# Computed values of outward shift of the neighbours, defect formation energy and maximum shift of a host atom, point defects in crystals that contain molybdenum

Listed below are the outward shift of the neighbours, defect formation energy and maximum shift of a host atom of 8 point defects in crystals that contain molybdenum, as calculated with PBEsol in GPAW.

| crystal | crystal structure | defect | mean outward shift of neighbours (Å) | defect formation energy (eV) | max. shift of a host atom (Å) |
|---|---|---|---|---|---|
| W7Mo | P-4m2 | W-on-Mo antisite, cell of 32 atoms | 0.00 | −0.08 | 0.014 |
| TaWMo | I4mm | Mo-on-W antisite, cell of 27 atoms | 0.00 | −0.06 | 0.005 |
| MoSiC2 | P6_3mc | C vacancy (next to 3 Mo and 1 Si), cell of 31 atoms | −0.01 | 0.39 | 0.436 |
| WMoB4 | P-3m1 | B vacancy (site 4 of 4), cell of 47 atoms | −0.08 | 0.45 | 0.081 |
| HfTiMo2N2 | Pm | Mo-on-Hf antisite, cell of 24 atoms | −0.04 | 1.53 | 0.054 |
| Ti2NbAl12Mo | Pmmm | Al vacancy (site 3 of 6), cell of 31 atoms | −0.05 | 2.36 | 0.167 |
| Cr2MoSi6 | C222 | Mo vacancy, cell of 35 atoms | −0.09 | 3.11 | 0.129 |
| MoSe2 | – | Mo vacancy, sheet, cell of 35 atoms | −0.06 | 4.13 | 0.065 |

In most cases, the crystal with the higher defect formation energy has the smaller outward shift of the neighbours. The Al vacancy in Ti2NbAl12Mo and the B vacancy in WMoB4 go against this tendency. With a defect formation energy of 2.36 eV, the Al vacancy in Ti2NbAl12Mo is above the B vacancy in WMoB4 (0.45 eV), while the outward shift of the neighbours of the Al vacancy in Ti2NbAl12Mo, −0.05 Å, is larger than that of the B vacancy in WMoB4, −0.08 Å. Splitting the table helps here: the 3 crystals that contain tungsten have an average defect formation energy of 0.10 eV, the other crystals one of 2.30 eV. The defect energies are for neutral defects, with atoms exchanged with the pure elements.